For this exercise, the band gaps of 8 crystals that contain arsenic were calculated with HSEsol, using VASP 6.6.1, and collected in the table below. The structures used here had first been relaxed with a different method, r2SCAN. The mean atomic mass in the table was not a result of the calculations but followed directly from the formula.

```
crystal      structure  mean atomic mass (u)  band gap (eV)
CrAsO4            Cmcm                 31.82            3.0
Al5As2P3         I-4m2                 37.77            2.1
AlGa3As3N         Pmm2                 59.37            0.6
GaAlAs2          I-42d                 61.64            2.0
Ga2In4As3P3       P3m1                 76.37            0.7
GaIn5As5N         P3m1                 86.04            0.0
La2AsN           Fd-3m                 91.69            0.0
IrAs2           P2_1/c                114.02            1.3
```

The 3 crystals that contain nitrogen had a mean band gap of 0.2 eV, against 1.8 eV for the rest. As a rule, though not without exceptions, the crystals with the higher mean atomic mass were those with the smaller band gap. This did not hold for IrAs2 and AlGa3As3N. Although the mean atomic mass was higher for IrAs2 (114.02 u) than for AlGa3As3N (59.37 u), the band gap of IrAs2 (1.3 eV) was larger than that of AlGa3As3N (0.6 eV).